## Results for crystals that contain arsenic: minimum direct gaps

Using VASP with HSE06, we calculated the minimum direct gaps of 10 crystals that contain arsenic. The table summarizes the values. The calculations were performed on crystal structures previously relaxed with PBEsol. The mean atomic mass column follows from the chemical formula and does not depend on the calculations.

```
crystal       structure  mean atomic mass (u)  minimum direct gap (eV)
IrAsSe            P2_13                   115                      2.6
Al4SbAs3          I-42m                    57                      1.8
AlGa2InAs2P2         Pm                    62                      1.8
Ga3AlAs4          P-43m                    67                      1.7
BaLiAs            P-6m2                    73                      1.2
KSr2AsCl2         P-6m2                    60                      1.2
K3Na3Au6As4          Cm                   104                      0.9
Ga3In3As4P2          Cm                    76                      0.8
NaSr2AsCl2        P-6m2                    57                      0.8
LiAsSe2            C2/m                    60                      0.3
```

Of the crystals in the table, IrAsSe has the largest minimum direct gap, at 2.6 eV, and LiAsSe2 has the smallest, at 0.3 eV. In this table, the minimum direct gap and the mean atomic mass show no clear relation to each other. Splitting the table by whether the crystals contain aluminium gives 3 crystals with a mean minimum direct gap of 1.8 eV, and a mean of 1.1 eV for the rest.